## Selected point defects in crystals that contain molybdenum: calculated gap between filled and empty levels and maximum atomic spin moment

Listed below are 7 point defects in crystals that contain molybdenum with their gap between filled and empty levels and maximum atomic spin moment. All values were computed with PBE using GPAW.

```
crystal	crystal structure	defect	gap between filled and empty levels (eV)	max. spin moment of an atom (μB)
MoS2	–	25% Fe, sheet	0.034	1.95
WMo2Ge6	C222	Mo-on-Ge antisite (next to 5 Ge, 2 Mo and 3 W), cell of 36 atoms	0.000	0.00
MoSe2	–	25% Fe, sheet	0.023	2.02
MoTe2	–	12.5% As, sheet	0.000	0.15
W3MoO12	P4	W vacancy (site 3 of 3), cell of 31 atoms	0.000	0.21
WMo2Se4S2	–	W-on-Se antisite (next to 1 Mo and 2 W), sheet, cell of 27 atoms	0.000	1.04
SrMoO4	I4_1/a	Sr vacancy, cell of 23 atoms	0.000	0.26
```

MoSe2 with 25% Fe has the largest maximum atomic spin moment in the table, 2.02 μB. The smallest is that of the Mo-on-Ge antisite in WMo2Ge6, 0.00 μB. Crystals with a larger maximum atomic spin moment tend to have a larger gap between filled and empty levels. Counter to this, MoSe2 with 25% Fe combines a larger maximum atomic spin moment than MoS2 with 25% Fe (2.02 μB against 1.95 μB) with a smaller gap between filled and empty levels (0.023 eV against 0.034 eV).